# Survey of films that contain oxygen with respect to band gap, ionisation energy and electron affinity

The following table contains 15 films that contain oxygen. For each, the band gap, ionisation energy and electron affinity were computed with LDA in SIESTA. The atomic positions and cell parameters were fixed at the result of a preceding relaxation with HSE06.

| crystal | crystal structure | film | band gap (eV) | ionisation energy (eV) | electron affinity (eV) |
|---|---|---|---|---|---|
| Ga2O3(010) | Pbcn | 5.0 Å | 1.3 | 6.76 | 5.51 |
| ZnGeO3(001) | Pnma | 5.0 Å | 1.7 | 6.75 | 5.04 |
| TaNO(110) | P2_1/c | 3.5 Å | 1.7 | 5.90 | 4.22 |
| TaGaO4(001) | P2/c | 12.4 Å | 2.8 | 7.02 | 4.19 |
| Li3AlGa2O6(010) | Cm | 4.6 Å | 2.3 | 6.43 | 4.15 |
| ScHfTaO6(100) | P4_2nm | 4.8 Å | 3.9 | 7.94 | 4.06 |
| ScTaO4(110) | P2/c | 11.0 Å | 3.3 | 6.68 | 3.35 |
| ZrGeO4(101) | I4_1/a | 13.3 Å | 3.3 | 6.24 | 2.92 |
| BaMoO4(001) | I4_1/a | 12.6 Å | 4.0 | 6.86 | 2.90 |
| K2Ge2Pb2O7(10-10) | P-3 | 10.0 Å | 2.3 | 4.62 | 2.31 |
| CuScO2(11-20) | R-3m | 8.0 Å | 2.3 | 4.59 | 2.31 |
| HfO2(110) | Pca2_1 | 7.2 Å | 3.9 | 6.01 | 2.11 |
| CaAl2O4(010) | P2_1/m | 5.7 Å | 4.0 | 5.69 | 1.69 |
| SrO2(100) | Cmcm | 10.3 Å | 2.8 | 3.91 | 1.10 |
| SrCa4O5(010) | C2/m | 3.4 Å | 3.0 | 3.59 | 0.64 |

A higher ionisation energy mostly goes together with a larger electron affinity in this table. One departure from the trend concerns BaMoO4(001) and TaNO(110). With an ionisation energy of 6.86 eV, BaMoO4(001) lies above TaNO(110) at 5.90 eV, but its electron affinity, 2.90 eV, is smaller than that of TaNO(110), 4.22 eV. The comparison of ScHfTaO6(100) with ZnGeO3(001) gives a further counterexample. Here ScHfTaO6(100) has the higher ionisation energy (7.94 eV versus 6.75 eV), and its electron affinity, at 4.06 eV, is nevertheless smaller than the value of 5.04 eV for ZnGeO3(001).